### Calculated minimum direct gaps of crystals of space group Pm

For 19 crystals of space group Pm, we calculated the minimum direct gaps with LDA as implemented in GPAW. The geometries come from an earlier relaxation with PBEsol. The mean atomic mass follows from the formula alone and does not come from the calculations.

| crystal | minimum direct gap (eV) | mean atomic mass (u) |
|---|---|---|
| Pb6Te2Se3S | 0.27 | 147.28 |
| Ge3SnTe4 | 0.24 | 105.88 |
| Mg2Zn2Te3Se | 0.65 | 80.14 |
| Mg2Zn2Te3S | 0.43 | 74.28 |
| ZrSnPb2O6 | 2.54 | 72.03 |
| AlGa5As6 | 0.51 | 68.76 |
| MgZn3Se4 | 1.32 | 67.04 |
| Zr3HfS8 | 0.96 | 59.05 |
| Ta3VO10 | 1.57 | 53.84 |
| Zr3HfO8 | 4.30 | 48.35 |
| AlGa5P6 | 1.49 | 46.79 |
| Si2SnPbO8 | 0.82 | 42.51 |
| Ge5SnN8 | 1.59 | 42.42 |
| Al3BiO6 | 1.02 | 38.59 |
| AlGa5N6 | 2.23 | 38.30 |
| Si3Ge2SnN8 | 2.60 | 32.88 |
| Al3InO6 | 1.94 | 29.18 |
| K2S2ClO4F | 1.78 | 26.08 |
| ScAl3O6 | 3.23 | 22.19 |

Of all crystals listed, Zr3HfO8 has the largest minimum direct gap (4.30 eV), while Ge3SnTe4 has the smallest minimum direct gap (0.24 eV). The mean atomic mass mostly decreases as the minimum direct gap increases, so a larger minimum direct gap usually means a lower mean atomic mass. A departure from this pattern appears for ZrSnPb2O6 and Al3BiO6. The minimum direct gap is larger for ZrSnPb2O6 (2.54 eV) than for Al3BiO6 (1.02 eV), yet the mean atomic mass is higher for ZrSnPb2O6 (72.03 u) than for Al3BiO6 (38.59 u). Moving one element down its group gives the series AlGa5N6 2.23 eV, AlGa5P6 1.49 eV, AlGa5As6 0.51 eV, and the minimum direct gap drops at every step.